For 8 films with (10-10) faces, the surface energy, electron affinity and minimum direct gap given below were calculated with PBEsol in GPAW 26.7.0.

| crystal | crystal structure | film | surface energy (J/m²) | electron affinity (eV) | minimum direct gap (eV) |
|---|---|---|---|---|---|
| ZnTe(10-10) | P6_3mc | 7.4 Å | 0.38 | 3.730 | 1.4 |
| NaS(10-10) | P-62m | 4.4 Å | 0.43 | 2.409 | 1.5 |
| ZnO(10-10) | wurtzite | 8.4 Å | 1.00 | 4.865 | 1.0 |
| BeS(10-10) | wurtzite | 14.8 Å | 0.69 | 3.017 | 3.9 |
| MgO(10-10) | wurtzite | 8.6 Å | 1.39 | 2.612 | 3.0 |
| ScInN2(10-10) | R-3m | 3.7 Å | 1.79 | 4.030 | 0.4 |
| CuCl(10-10) | wurtzite | 12.9 Å | -0.10 | 4.253 | 1.1 |
| ZnSe(10-10) | wurtzite | 6.9 Å | 0.36 | 3.838 | 1.8 |

No crystal in the table exceeds BeS(10-10) in minimum direct gap, at 3.9 eV, and none falls below ScInN2(10-10), at 0.4 eV. The minimum direct gap broadly decreases as the electron affinity increases across the table. Compared with NaS(10-10), BeS(10-10) has a larger electron affinity (3.017 eV against 2.409 eV) but a larger minimum direct gap (3.9 eV against 1.5 eV), contrary to the trend.